### How crystals that contain strontium compare in elastic constant C12 and Debye temperature

Here are 8 crystals that contain strontium, each with its elastic constant C12 and Debye temperature. The numbers come from calculations with MACE-MPA-0, run in MACE.

| crystal | structure | C12 (GPa) | elastic Debye temperature (K) |
|---|---|---|---|
| Cs5Sr2As3 | I4/mmm | 14 | 153.8 |
| SrPb3 | Cu3Au type | 23 | 139.1 |
| KSrIn3P4 | P-43m | 29 | 157.7 |
| Sr2VBiO6 | P4/mmm | 55 | 433.9 |
| SrTaNiAs2 | I-4m2 | 58 | 215.8 |
| Sr2ScRuO6 | Fm-3m | 85 | 533.6 |
| SrTaO3 | cubic perovskite | 100 | 423.7 |
| SrRu2PbO6 | Fm-3m | 139 | 363.8 |

At the top of the elastic constant C12 scale sits SrRu2PbO6, with 139 GPa. At the bottom sits Cs5Sr2As3, with 14 GPa. There is a clear tendency here. The elastic constant C12 is usually higher when the Debye temperature is higher. Compare Sr2VBiO6 with SrRu2PbO6. The Debye temperature is 433.9 K for Sr2VBiO6 and 363.8 K for SrRu2PbO6. The elastic constant C12 is 55 GPa for Sr2VBiO6 and 139 GPa for SrRu2PbO6. So Sr2VBiO6 has the higher Debye temperature but the lower elastic constant C12.